For 15 point defects in crystals that contain tungsten, change in volume per atom, density of states near the Fermi level and distance to the site's neighbours were calculated with PBEsol in the unnamed code and are tabulated below.

\begin{tabular}{lrrrrr}
\hline
crystal & crystal structure & defect & change in volume (\%) & DOS within 0.4 eV of the Fermi level (states/eV per atom) & mean distance to neighbours (Å) \\
\hline
W6MoN7 & P-6m2 & 14.3\% Cl & 9.0 & 0.48 & 2.677 \\
W & bcc & 12.5\% La & 6.4 & 0.61 & 2.789 \\
W2C & Pbcn & Cl-doped, cell of 24 atoms & 3.7 & 0.49 & 2.347 \\
Ta2W3Si8Ge2 & Fmm2 & 25\% Bi & 2.6 & 0.26 & 2.740 \\
TiTaW2 & P2/m & 6.25\% Bi & 1.6 & 0.98 & 3.019 \\
WSiC2 & R3m & Ga-doped, cell of 28 atoms & 1.4 & 0.37 & 2.043 \\
W3Mo2 & Fmmm & 16.7\% Nb & 1.0 & 0.52 & 2.748 \\
WSi2 & I4/mmm & Pd-doped, cell of 27 atoms & 0.8 & 0.18 & 2.637 \\
Ta15W & Pm-3m & Zr-doped, cell of 32 atoms & 0.6 & 1.24 & 2.915 \\
WN & WC type & Rh-doped, cell of 36 atoms & 0.4 & 0.44 & 2.341 \\
Rh3W & P6\_3/mmc & Ta-doped, cell of 24 atoms & 0.4 & 0.67 & 2.716 \\
ReW6 & C2/m & Mo-doped, cell of 28 atoms & 0.2 & 0.60 & 2.718 \\
W2MoSi6 & C2/m & Ni-doped, cell of 45 atoms & -0.1 & 0.28 & 2.573 \\
MgW & Cmmm & Ag-doped, −1\% biaxial strain in the (010) plane, cell of 36 atoms & -0.3 & 0.58 & 2.951 \\
TaW2Si6 & C2/m & V-doped, cell of 45 atoms & -0.8 & 0.24 & 2.591 \\
\hline
\end{tabular}

Crystals with a larger distance to the site's neighbours mostly have a higher density of states near the Fermi level as well. An exception is Ta2W3Si8Ge2 with 25% Bi: its distance to the site's neighbours is larger than that of Cl-doped W2C (2.740 Å against 2.347 Å), yet its density of states near the Fermi level is lower (0.26 states/eV per atom against 0.49 states/eV per atom). For Zr-doped Ta15W and Ag-doped MgW, the distances to the site's neighbours are close (2.915 Å, 2.951 Å), the densities of states near the Fermi level distinctly apart (1.24 states/eV per atom, 0.58 states/eV per atom). Among these crystals, TiTaW2 with 6.25% Bi shows the largest distance to the site's neighbours and Ga-doped WSiC2 the smallest, with 3.019 Å and 2.043 Å. Averaged over the 4 crystals that contain tantalum, the distance to the site's neighbours is 2.816 Å. The remaining crystals average 2.595 Å.